Using the unnamed code with r2SCAN, we calculated the change in volume per atom and substitution energy of 15 point defects in crystals that contain zinc. Here are the numbers.

| crystal | crystal structure | defect | change in volume (%) | substitution energy (eV) |
|---|---|---|---|---|
| ZnO | wurtzite | Co-doped, cell of 48 atoms | 0.0 | 1.146 |
| Mg2Zn4Te3S3 | Cm | In-doped, cell of 36 atoms | 2.4 | 1.714 |
| ZnGeAs2 | I-42d | Fe-doped, cell of 32 atoms | -0.5 | 1.189 |
| HgZnTe2 | R3m | Ga-doped, cell of 28 atoms | 1.4 | 1.091 |
| Mg5Zn2O7 | C2/m | Al-doped, cell of 42 atoms | 0.8 | -0.749 |
| KZn2BBr2O3 | R32 | Cd-doped, cell of 63 atoms | 1.1 | 0.795 |
| Zn3GaInO6 | R3m | Cd-doped, cell of 44 atoms | 0.3 | 3.090 |
| CaMgZn4As4 | P2/m | Lu-doped, cell of 40 atoms | -0.5 | 0.863 |
| ZnGaAu | P-62m | Cu-doped, cell of 27 atoms | -2.1 | 0.220 |
| ZnBeTe2 | I-42d | B-doped, cell of 32 atoms | -1.9 | 3.754 |
| ZnSnP2 | I-42d | N-doped, cell of 32 atoms | -3.1 | 1.293 |
| Mg2Zn5O7 | R3m | Ag-doped, cell of 42 atoms | 1.4 | 4.150 |
| MgZn2Cd2S5 | R3m | Se-doped, cell of 40 atoms | 0.7 | 0.476 |
| Zn5CdO6 | P3m1 | Fe-doped, cell of 48 atoms | 0.5 | 0.705 |
| ZnTe | zinc blende | Sn-doped, cell of 32 atoms | 3.2 | 1.934 |

Looking at the change in volume per atom, Sn-doped ZnTe comes out on top with 3.2 %, and N-doped ZnSnP2 comes last with -3.1 %. The change in volume per atom does not follow the substitution energy in any obvious way here. These are neutral defects, and the energies refer to exchange of atoms with the pure elements.